The table below lists the change in volume per atom and distance to the site's neighbours of 7 point defects in crystals that contain bismuth, all calculated with SevenNet-l3i5 in SevenNet 0.13.0.

| crystal | crystal structure | defect | change in volume (%) | mean distance to neighbours (Å) |
|---|---|---|---|---|
| NaBi2 | cubic Laves | Ge-doped, cell of 24 atoms | −2.6 | 3.032 |
| Ca4AlBi | P4mm | Y-doped, cell of 24 atoms | −1.4 | 3.427 |
| PtBiTe | P2_13 | Cl-doped, cell of 24 atoms | −1.0 | 2.864 |
| NiBi | NiAs type | 6.25% Sb | −0.7 | 2.644 |
| La2BiO2 | I4/mmm | N-doped, cell of 25 atoms | 0.7 | 2.333 |
| K2TaBiO6 | Fm-3m | F-doped, cell of 30 atoms | 2.9 | 2.204 |
| Li3BiO4 | P2/c | 12.5% F | 3.6 | 2.329 |

Looking at distance to the site's neighbours alone, Y-doped Ca4AlBi leads with 3.427 Å, and F-doped K2TaBiO6 trails with 2.204 Å. As a rule, the distance to the site's neighbours falls as the change in volume per atom rises in this table. The tendency has exceptions, among them Y-doped Ca4AlBi and Ge-doped NaBi2. Although the change in volume per atom of Y-doped Ca4AlBi is larger, at −1.4 % against −2.6 %, its distance to the site's neighbours is larger: 3.427 Å against 3.032 Å. For distance to the site's neighbours, the 3 crystals that contain oxygen average 2.289 Å, against 2.992 Å for the others.